**Calculated density of states near the Fermi level, defect formation energy and maximum shift of a host atom of point defects in crystals that contain antimony**

The table covers 14 point defects in crystals that contain antimony. Its columns give the density of states near the Fermi level, defect formation energy and maximum shift of a host atom. Every value comes from a calculation with r2SCAN in the unnamed plane-wave code.

```
crystal,crystal structure,defect,DOS within 0.4 eV of the Fermi level (states/eV per atom),defect formation energy (eV),max. shift of a host atom (Å)
ScPd6Sb,P4/mmm,"Sc vacancy, cell of 31 atoms",0.487,4.321,0.04
NiSb2,Pnnm,"Ni vacancy, cell of 23 atoms",0.425,1.817,0.06
SrCu2Sb2,P4/nmm,"Cu vacancy (5-fold site), cell of 29 atoms",0.321,0.246,0.08
Ga2SbAs,R3m,"As-on-Sb antisite, cell of 28 atoms",0.016,-0.533,0.14
Zr6ZnSb2,P-62m,"Zr vacancy (11-fold site), cell of 26 atoms",0.823,3.185,0.15
ZrHfSbAs,P6_3mc,"Sb-on-As antisite, cell of 32 atoms",0.303,1.609,0.15
SrPtSb,P-6m2,"Sb vacancy, +0.75% biaxial strain in the (0001) plane, cell of 23 atoms",0.490,3.139,0.18
Ga4Sb2AsP,Cm,"Ga-on-Sb antisite (site 1 of 2), cell of 32 atoms",0.143,1.188,0.21
In7Sb2As5,Immm,"As vacancy (site 1 of 3), cell of 27 atoms",0.390,0.061,0.27
InBiSbAs,R3m,"As-on-Bi antisite, cell of 28 atoms",0.476,-0.206,0.32
Rb2SbCl6,Fm-3m,"Cl vacancy, cell of 35 atoms",0.194,1.019,0.33
Pa3Sb4,I-43d,"Pa interstitial, cell of 29 atoms",1.895,5.073,0.35
NiSbSe,P2_13,"Ni-on-Se antisite, cell of 24 atoms",0.523,2.216,0.39
Y8SbAs3Te4,R-3m,"Y interstitial, cell of 33 atoms",0.454,4.762,0.51
```

Where the defect formation energy is higher, the density of states near the Fermi level is mostly higher too. Check the Sb-on-As antisite in ZrHfSbAs and the As-on-Bi antisite in InBiSbAs for yourself. The Sb-on-As antisite in ZrHfSbAs has the higher defect formation energy (1.609 eV, against -0.206 eV for the As-on-Bi antisite in InBiSbAs), yet its density of states near the Fermi level (0.303 states/eV per atom) is lower than that of the As-on-Bi antisite in InBiSbAs (0.476 states/eV per atom). The density of states near the Fermi level ranges from 0.016 states/eV per atom for the As-on-Sb antisite in Ga2SbAs to 1.895 states/eV per atom for the Pa interstitial in Pa3Sb4. Defect energies refer to exchange of atoms with the pure elements. The defects are neutral.